**Crystals that contain silver: elastic constant C33 and density**

Listed below are 6 crystals that contain silver. For each, the elastic constant C33 and density were calculated with SevenNet-0, using SevenNet.

```
crystal     structure  C33 (GPa)  density (g/cm³)
Ta2Cu3Ag         P3m1      196.7             11.8
Na2Ag2TeSe     P4/nmm       46.4              5.3
Al2CuAg           R3m      187.9              6.1
AgAu5Sn6        P-3m1       91.2             10.4
NiCu2Ag          P4mm      140.6              9.3
Mg2Ag          I4/mmm       58.0              4.4
```

Ta2Cu3Ag has the highest elastic constant C33, with 196.7 GPa. Na2Ag2TeSe has the lowest, with 46.4 GPa. In most cases, the crystal with the higher elastic constant C33 also has the higher density. Some pairs break this pattern. Against the trend, the density of Al2CuAg is lower than that of AgAu5Sn6, at 6.1 g/cm³ against 10.4 g/cm³. This holds although the elastic constant C33 of Al2CuAg is higher, at 187.9 GPa against 91.2 GPa. Among the crystals, 3 contain copper. Their mean elastic constant C33 is 175.1 GPa, against 65.2 GPa for the rest.